All values in the table are calculated results: the Young's modulus, lattice parameter c and lattice parameter b of 6 crystals of space group C222_1, obtained with PBE in the unnamed code.

| crystal | Young's modulus (GPa) | c (Å) | b (Å) |
|---|---|---|---|
| SiCO4 | 139.4 | 6.31 | 6.34 |
| BaSrSi4 | 82.5 | 6.65 | 9.46 |
| SiGeO4 | 61.0 | 7.12 | 7.19 |
| SiO2 | 57.3 | 8.40 | 8.90 |
| SnSiO4 | 36.1 | 7.58 | 7.45 |
| GeSnF4 | 14.4 | 8.46 | 7.58 |

Of all the crystals in the table, SiCO4 has the highest Young's modulus (139.4 GPa) and GeSnF4 the lowest (14.4 GPa). When we compare the Young's modulus with the lattice parameter c, we see that a higher Young's modulus usually comes with a smaller lattice parameter c. One case that goes against this is SiO2 compared with SnSiO4. With a Young's modulus of 57.3 GPa against 36.1 GPa, SiO2 has the higher Young's modulus, but its lattice parameter c of 8.40 Å is larger than the 7.58 Å of SnSiO4.